Below are 16 crystals that contain arsenic. Their density, maximum zone-centre phonon frequency without LO shift and mean nearest-neighbour distance come from calculations with SevenNet-l3i5, run in SevenNet 0.13.0. The mean atomic mass is not a calculated result. It follows directly from the formula of each crystal.

| crystal | structure | density (g/cm³) | max. phonon at Γ, no LO shift (cm⁻¹) | mean nearest-neighbour distance (Å) | mean atomic mass (u) |
|---|---|---|---|---|---|
| LaAs | rock salt | 6.0 | 101.7 | 3.0940 | 106.92 |
| Au5As | R32 | 15.9 | 104.2 | 2.9423 | 176.63 |
| KCuAs | P6_3/mmc | 3.9 | 194.4 | 2.7596 | 59.19 |
| ZnHgAsBr | P3m1 | 6.0 | 216.8 | 2.5948 | 105.20 |
| Ga2In3As5 | C2 | 5.2 | 218.3 | 2.5527 | 85.85 |
| AlGaIn2As4 | P-42m | 4.9 | 308.6 | 2.5474 | 78.25 |
| Al3InSb2As2 | Pmm2 | 4.3 | 329.0 | 2.5968 | 73.64 |
| Ga4AsP3 | P-4m2 | 4.3 | 332.7 | 2.3958 | 55.84 |
| Al6Sb3As2P | P31m | 3.7 | 363.7 | 2.5060 | 59.00 |
| Al4As3P | Cm | 3.3 | 391.6 | 2.4308 | 45.46 |
| Al4Sb2AsP | R3m | 3.6 | 404.2 | 2.5257 | 57.17 |
| MgBePb2As4 | I-4 | 5.8 | 496.0 | 2.4429 | 93.43 |
| KLi2AsO4 | I-42m | 3.0 | 747.8 | 1.9359 | 23.99 |
| Tl3As5O9 | P31m | 4.9 | 792.5 | 1.9225 | 66.57 |
| Cu2As2O7 | C2 | 4.5 | 816.5 | 1.7540 | 35.36 |
| TaNb2AsO10 | P4mm | 3.9 | 992.6 | 1.8586 | 42.98 |

On the whole, a larger mean nearest-neighbour distance goes with a lower maximum zone-centre phonon frequency without LO shift in this table. A few crystals may not follow this. Al4Sb2AsP and Ga4AsP3 go against this tendency. Al4Sb2AsP has the larger mean nearest-neighbour distance of the two (2.5257 Å and 2.3958 Å), but its maximum zone-centre phonon frequency without LO shift of 404.2 cm⁻¹ is higher than that of Ga4AsP3, which is 332.7 cm⁻¹. Likewise, compare Al3InSb2As2 with Ga2In3As5. The mean nearest-neighbour distance is larger for Al3InSb2As2, at 2.5968 Å rather than 2.5527 Å. The maximum zone-centre phonon frequency without LO shift does not follow this order. It is higher for Al3InSb2As2, 329.0 cm⁻¹ against 218.3 cm⁻¹. For the maximum zone-centre phonon frequency without LO shift, a mean of 837.4 cm⁻¹ holds for the 4 crystals that contain oxygen, and a mean of 288.4 cm⁻¹ for the others. The maximum zone-centre phonon frequency without LO shift is highest for TaNb2AsO10 (992.6 cm⁻¹) and lowest for LaAs (101.7 cm⁻¹).